The table below lists the minimum direct gap and volume per atom of 10 crystals that contain aluminium, all calculated with vdW-DF-C09 in SIESTA.

```
crystal    structure  minimum direct gap (eV)  volume per atom (Å³)
Al2SbP          P3m1                     0.32                  25.0
BaTiAl2O6     P4/mmm                     0.89                  10.4
AlSb        wurtzite                     1.10                  29.7
AlPS4           I222                     2.23                  23.2
Al2SeS         P-6m2                     2.35                  23.2
AlH3            R-3c                     2.42                   8.2
Al2O3         P3_121                     3.31                  11.9
YAlO3       P6_3/mmc                     3.90                  11.8
AlBN2            R3m                     3.91                   8.3
AlBO3           R-3c                     5.89                   8.0
```

On the whole, the volume per atom and the minimum direct gap move in opposite directions: a larger volume per atom tends to come with a smaller minimum direct gap. Al2SeS and BaTiAl2O6 go the other way. Although the volume per atom of Al2SeS (23.2 Å³) is larger than that of BaTiAl2O6 (10.4 Å³), the minimum direct gap of Al2SeS (2.35 eV) is larger than that of BaTiAl2O6 (0.89 eV). AlBO3 comes out with the largest minimum direct gap, at 5.89 eV, while Al2SbP has the smallest minimum direct gap, at 0.32 eV.